Below are 15 crystals of four elements. For each, the band gap and formation energy are given. The values come from PBEsol calculations in ABINIT.

| crystal | structure | band gap (eV) | formation energy (eV/atom) |
|---|---|---|---|
| Sc2BiClO4 | P4/mmm | 2.3 | −2.5288 |
| Al2GaInO6 | P-3m1 | 2.6 | −2.3863 |
| Li4VInO6 | Cm | 2.6 | −2.0858 |
| FeRuBi2O6 | R3 | 0.0 | −1.1114 |
| LuCuNCl | P3m1 | 1.5 | −1.0689 |
| LaNiBN | P4/nmm | 0.0 | −1.0470 |
| Zr2HfNbSe8 | Pmm2 | 0.0 | −0.9021 |
| AlInBN3 | P2_1 | 2.3 | −0.7920 |
| AlGaIn2N4 | Ama2 | 0.8 | −0.4881 |
| AlGa3P2N2 | P3m1 | 0.0 | −0.3898 |
| TaW2Mo2C5 | P3m1 | 0.0 | −0.2298 |
| Al2Ga2Sb3As | R3m | 0.0 | −0.1471 |
| Si7GeSnC7 | P3m1 | 0.0 | 0.1043 |
| MgSnTeC | R3m | 0.0 | 0.5501 |
| Ge2SnPb5C4 | P3m1 | 0.0 | 1.0466 |

Of all entries, Ge2SnPb5C4 has the highest formation energy: 1.0466 eV/atom. At the other end is Sc2BiClO4, with −2.5288 eV/atom. There is a negative tendency. Where the band gap is larger, the formation energy is mostly lower. Not every pair fits. For AlGaIn2N4 the band gap is 0.8 eV and the formation energy is −0.4881 eV/atom. For FeRuBi2O6 they are 0.0 eV and −1.1114 eV/atom. The formation energy of AlGaIn2N4 is higher, although its band gap is larger. For the 4 crystals that contain oxygen, the formation energy averages −2.0281 eV/atom. The remaining crystals average −0.3058 eV/atom. Expect the PBEsol band gaps to be smaller than measured values.